### Minimum direct gap, effective hole mass and volume per atom of crystals that contain potassium

Calculations with r2SCAN in GPAW gave the minimum direct gap, effective hole mass and volume per atom of 9 crystals that contain potassium. The table below shows the results. The mean atomic mass comes from the formula alone, not from the calculations.

| crystal | mean atomic mass (u) | minimum direct gap (eV) | hole mass (mₑ) | volume per atom (Å³) |
|---|---|---|---|---|
| KAuSe (Cmcm) | 105.0 | 2.49 | 0.820 | 29.948 |
| KAgI2 (P-3m1) | 100.2 | 2.97 | 0.889 | 35.510 |
| KICl2 (R-3m) | 59.2 | 2.63 | 1.316 | 32.099 |
| KAs4ClO6 (P6/mmm) | 39.2 | 3.99 | 1.356 | 17.858 |
| K2CdSiS4 (I-42m) | 43.4 | 2.58 | 1.530 | 27.942 |
| KAgCl2 (P-3m1) | 54.5 | 3.26 | 1.615 | 25.408 |
| KS (P-62m) | 35.6 | 2.13 | 1.900 | 30.240 |
| K3InF6 (Fm-3m) | 34.6 | 6.33 | 2.160 | 18.507 |
| K2SrC2O6 (R-3m) | 26.0 | 4.50 | 2.593 | 14.892 |

The volume per atom of KAgI2 is 35.510 Å³. This is the largest value in the table. The volume per atom of K2SrC2O6 is the smallest, at 14.892 Å³. The table shows a tendency. The larger the volume per atom, the higher the mean atomic mass, in most cases.

Compare KS and KAgCl2. The volume per atom is 30.240 Å³ for KS and 25.408 Å³ for KAgCl2. The mean atomic mass is 35.6 u for KS and 54.5 u for KAgCl2. So KS has the larger volume per atom but the lower mean atomic mass. The volume per atom of KAuSe and KS is nearly the same (29.948 Å³ and 30.240 Å³). Their mean atomic mass values, 105.0 u and 35.6 u, are clearly apart.